### Table of surface energy, electron affinity and ionisation energy, films that contain antimony

Listed: surface energy, electron affinity and ionisation energy of 11 films that contain antimony. All values were calculated with PBEsol in Quantum ESPRESSO.

```json
[
  {"crystal": "Al3Ga2Sb2As3(11-20)", "crystal structure": "R3m", "film": "6.2 Å", "surface energy (J/m²)": 0.670, "electron affinity (eV)": 4.971, "ionisation energy (eV)": 5.1},
  {"crystal": "GaAlSb2(11-20)", "crystal structure": "R3m", "film": "4.3 Å", "surface energy (J/m²)": 0.503, "electron affinity (eV)": 3.832, "ionisation energy (eV)": 5.0},
  {"crystal": "Ga3Sb2P(11-20)", "crystal structure": "P3m1", "film": "6.3 Å", "surface energy (J/m²)": 0.577, "electron affinity (eV)": 4.749, "ionisation energy (eV)": 4.9},
  {"crystal": "AlGaInSb3(100)", "crystal structure": "Imm2", "film": "4.4 Å", "surface energy (J/m²)": 0.458, "electron affinity (eV)": 3.938, "ionisation energy (eV)": 4.8},
  {"crystal": "GaSb(110)", "crystal structure": "zinc blende", "film": "4.3 Å", "surface energy (J/m²)": 0.473, "electron affinity (eV)": 3.924, "ionisation energy (eV)": 4.8},
  {"crystal": "Ga2In3Sb2As3(11-20)", "crystal structure": "R3m", "film": "6.5 Å", "surface energy (J/m²)": 0.514, "electron affinity (eV)": 4.601, "ionisation energy (eV)": 4.8},
  {"crystal": "Al2GaInSb4(11-20)", "crystal structure": "R3m", "film": "8.8 Å", "surface energy (J/m²)": 0.534, "electron affinity (eV)": 4.085, "ionisation energy (eV)": 4.8},
  {"crystal": "In3Sb2As(11-20)", "crystal structure": "P3m1", "film": "6.8 Å", "surface energy (J/m²)": 0.474, "electron affinity (eV)": 4.500, "ionisation energy (eV)": 4.7},
  {"crystal": "CoSbS(001)", "crystal structure": "Pbca", "film": "11.5 Å", "surface energy (J/m²)": 0.875, "electron affinity (eV)": 4.645, "ionisation energy (eV)": 4.7},
  {"crystal": "InSb(110)", "crystal structure": "zinc blende", "film": "11.6 Å", "surface energy (J/m²)": 0.444, "electron affinity (eV)": 3.965, "ionisation energy (eV)": 4.5},
  {"crystal": "Ca2SbCl(11-20)", "crystal structure": "P3m1", "film": "4.6 Å", "surface energy (J/m²)": 0.450, "electron affinity (eV)": 2.778, "ionisation energy (eV)": 4.2}
]
```

The surface energy and the electron affinity tend to increase together. Against the tendency, the electron affinity of GaAlSb2(11-20) is smaller than that of InSb(110) (3.832 eV against 3.965 eV), although GaAlSb2(11-20) has the higher surface energy (0.503 J/m² against 0.444 J/m²). The surface energy of CoSbS(001), 0.875 J/m², is the highest surface energy in the table. At the other end stands InSb(110) with 0.444 J/m².